## Computed band gap and mean nearest-neighbour distance for crystals that contain thallium

The table below collects the band gap and mean nearest-neighbour distance for 10 crystals that contain thallium, computed with PBE in SIESTA. As for the mean atomic mass, that's read straight off the formula rather than computed.

| crystal | structure | band gap (eV) | mean atomic mass (u) | mean nearest-neighbour distance (Å) |
|---|---|---|---|---|
| Cs4InTl3I8 | P-3m1 | 2.7 | 142.18 | 3.668 |
| TlPbI3 | Cmcm | 2.1 | 158.46 | 3.314 |
| Tl2SnPbI6 | P4/m | 1.1 | 149.61 | 3.279 |
| ScTlTe2 | R-3m | 0.2 | 126.13 | 3.098 |
| Al2Tl | CdI2 type | 0.0 | 86.11 | 2.966 |
| TlS | I4/mcm | 0.0 | 118.22 | 2.865 |
| Tl2PdCl4 | P4/mmm | 0.9 | 93.85 | 2.611 |
| TlCu4S3 | P4/mmm | 0.0 | 69.34 | 2.476 |
| AlGa2TlP4 | Pm | 0.7 | 61.84 | 2.423 |
| TlCuO2 | R-3m | 0.0 | 74.98 | 1.961 |

If we take just the 3 crystals that contain iodine, their band gap averages 2.0 eV, against 0.3 eV for the other crystals. As a rough rule in this table, a larger mean nearest-neighbour distance goes along with a larger band gap, with some exceptions. Take Al2Tl and AlGa2TlP4, though. The mean nearest-neighbour distance of Al2Tl is larger, 2.966 Å to 2.423 Å, but its band gap, at 0.0 eV, is smaller than the 0.7 eV of AlGa2TlP4. If you put ScTlTe2 next to Tl2PdCl4, you see the tendency fail again. The mean nearest-neighbour distance of ScTlTe2 is larger (3.098 Å against 2.611 Å), but its band gap (0.2 eV) is smaller than that of Tl2PdCl4 (0.9 eV).

Here the calculations say nothing about whether each crystal can be made. Some of them exist only on paper.